Band gaps for a set of crystals that contain indium

For 18 crystals that contain indium, the band gaps were calculated with r2SCANh, using VASP 6.6.1, and are given in the following table. All calculations use structures relaxed beforehand with PBEsol. No calculation enters the mean atomic mass, which is given by the formula of each crystal.

```
crystal            band gap (eV)  mean atomic mass (u)
ScGa2InO6 (R3)              4.35                  39.5
ScAlGaInO6 (Cm)             4.04                  35.2
AlGaIn2O6 (R3)              3.69                  42.2
ScAl2InN4 (P-42m)           3.54                  33.7
MgGaInO4 (R3m)              3.53                  39.0
ScAlInN3 (P3m1)             2.85                  38.1
ScInN2 (P-4m2)              2.34                  46.9
ScAlIn2N4 (Pm)              2.27                  44.7
YScInN3 (P3m1)              2.24                  48.5
AlGa2InS6 (R3)              2.05                  47.4
InP (wurtzite)              1.68                  72.9
InP (zinc blende)           1.60                  72.9
AlInCu2Se4 (I-4)            1.37                  73.1
GaInN2 (P-4m2)              1.32                  53.1
Ga3In3Sb2P4 (Cm)            1.07                  76.8
GaIn3Sb4 (P-43m)            0.60                 112.7
GaInAs2 (P3m1)              0.53                  83.6
In4SbAs3 (I-42m)            0.49                 100.7
```

The largest band gap in the table belongs to ScGa2InO6, with 4.35 eV, and the smallest to In4SbAs3, with 0.49 eV. A higher mean atomic mass goes, as a rule, with a smaller band gap. Of ScGa2InO6 and ScAl2InN4, it is ScGa2InO6 that has the higher mean atomic mass (39.5 u, against 33.7 u for ScAl2InN4). Its band gap, however, is larger: 4.35 eV against 3.54 eV. A mean band gap of 3.90 eV is found for the 4 crystals that contain oxygen, and one of 1.71 eV for the rest.